**A comparison of electron affinity and band gap across films that contain oxygen**

This table collects calculated electron affinity and band gap for 11 films that contain oxygen. The calculations were carried out in SIESTA with PBEsol. Before these calculations, the structures were relaxed using a different method, PBE.

| crystal | crystal structure | film | electron affinity (eV) | band gap (eV) |
|---|---|---|---|---|
| Sc2TiSiO7(010) | Cm | 4.4 Å | 2.06 | 3.079 |
| ScAl3O6(10-10) | P-3m1 | 5.4 Å | 3.53 | 3.025 |
| RbLuSO(11-20) | R3m | 3.7 Å | 1.60 | 2.977 |
| TaNbO5(100) | Pmn2_1 | 3.9 Å | 3.96 | 2.625 |
| ZrTiO4(010) | P2_12_12 | 7.7 Å | 3.73 | 2.564 |
| Ta2O5(010) | Pmmn | 6.6 Å | 3.81 | 1.703 |
| ScZnInO4(11-20) | R3m | 5.2 Å | 3.65 | 1.669 |
| LaAgSO(100) | P4/nmm | 12.3 Å | 2.73 | 1.212 |
| AlInCdO4(11-20) | R3m | 6.7 Å | 4.81 | 1.206 |
| SrSnO3(100) | Pnma | 11.6 Å | 4.72 | 1.141 |
| WO3(11-20) | P6/mmm | 8.7 Å | 6.27 | 0.536 |

The band gap is largest for Sc2TiSiO7(010), at 3.079 eV, and smallest for WO3(11-20), at 0.536 eV. Crystals whose band gap is larger mostly turn out to have a smaller electron affinity. TaNbO5(100) and LaAgSO(100) are a case where the tendency fails, since TaNbO5(100) has the larger band gap (2.625 eV compared with 1.212 eV) but an electron affinity that is larger (3.96 eV compared with 2.73 eV). Averaged over the 3 crystals that contain scandium, the band gap is 2.591 eV, compared with 1.746 eV for the rest. LaAgSO(100) (band gap 1.212 eV) and AlInCdO4(11-20) (band gap 1.206 eV) are nearly identical in band gap but not in electron affinity, which is 2.73 eV and 4.81 eV respectively.